## Survey of crystals of space group Pm-3m: transverse speed of sound, volume per atom, Poisson's ratio and shear modulus

This table gives calculated transverse speed of sound, volume per atom, Poisson's ratio and shear modulus for 10 crystals of space group Pm-3m. The method is PBEsol, and the program is VASP 6.6.1.

| crystal | transverse speed of sound (km/s) | volume per atom (Å³) | Poisson's ratio | shear modulus (GPa) |
|---|---|---|---|---|
| NbCo2Ag | 2.396 | 13.5 | 0.37 | 56.25 |
| Ba3SrO4 | 2.646 | 19.8 | 0.28 | 41.30 |
| Na4I3F | 1.709 | 29.5 | 0.27 | 10.09 |
| La4AsN3 | 2.984 | 21.0 | 0.26 | 59.12 |
| Na3LiF4 | 3.578 | 11.5 | 0.23 | 35.07 |
| Mg4Te3S | 2.839 | 23.9 | 0.23 | 35.89 |
| Sr4SeO3 | 3.108 | 20.9 | 0.23 | 45.82 |
| Mg4Se3S | 3.462 | 19.5 | 0.22 | 46.67 |
| ZrV3C4 | 5.607 | 9.8 | 0.22 | 194.53 |
| Ca3PbO | 3.034 | 22.2 | 0.18 | 48.00 |

There is a tendency for the transverse speed of sound to be lower in crystals whose Poisson's ratio is higher. The tendency does not hold for Na3LiF4 and Ca3PbO. The Poisson's ratio of Na3LiF4 is higher (0.23 against 0.18), but its transverse speed of sound is higher (3.578 km/s against 3.034 km/s). Of all entries, NbCo2Ag shows the highest Poisson's ratio and Ca3PbO the lowest Poisson's ratio.